## Calculated surface energy, ionisation energy and band gap for films with (010) faces

The table below lists the surface energy, ionisation energy and band gap of 8 films with (010) faces, all calculated with PBEsol in GPAW.

\begin{tabular}{lrrrrr}
\hline
crystal & crystal structure & film & surface energy (J/m²) & ionisation energy (eV) & band gap (eV) \\
\hline
In3SbAsP(010) & Cm & 4.4 Å & 0.446 & 5.080 & 1.4 \\
ZrTiO4(010) & P2\_1/m & 5.4 Å & 1.115 & 7.359 & 3.5 \\
BaTiAg2Se4(010) & I222 & 11.2 Å & 0.195 & 5.468 & 0.7 \\
NaLiS2(010) & C2/m & 11.4 Å & 0.455 & 4.735 & 1.0 \\
In3As2P(010) & Imm2 & 6.4 Å & 0.607 & 5.040 & 0.5 \\
Ge2SnTe3(010) & Cm & 8.5 Å & 0.304 & 4.538 & 0.5 \\
TaNbO5(010) & P2\_1/m & 9.6 Å & 0.810 & 6.196 & 2.0 \\
Bi2O3(010) & P2\_1/c & 8.1 Å & 0.321 & 5.105 & 2.4 \\
\hline
\end{tabular}

In the ionisation energy column the two ends are ZrTiO4(010) and Ge2SnTe3(010): ZrTiO4(010) has the highest ionisation energy with 7.359 eV, and Ge2SnTe3(010) the lowest ionisation energy with 4.538 eV. Most crystals with a higher ionisation energy also show a larger band gap, but this holds as a tendency rather than a rule. Compare BaTiAg2Se4(010) with In3SbAsP(010). Although BaTiAg2Se4(010) has a higher ionisation energy (5.468 eV versus 5.080 eV), its band gap is smaller (0.7 eV versus 1.4 eV). Averaged over the 3 crystals that contain oxygen, the ionisation energy is 6.220 eV. For the remaining crystals the average is 4.972 eV.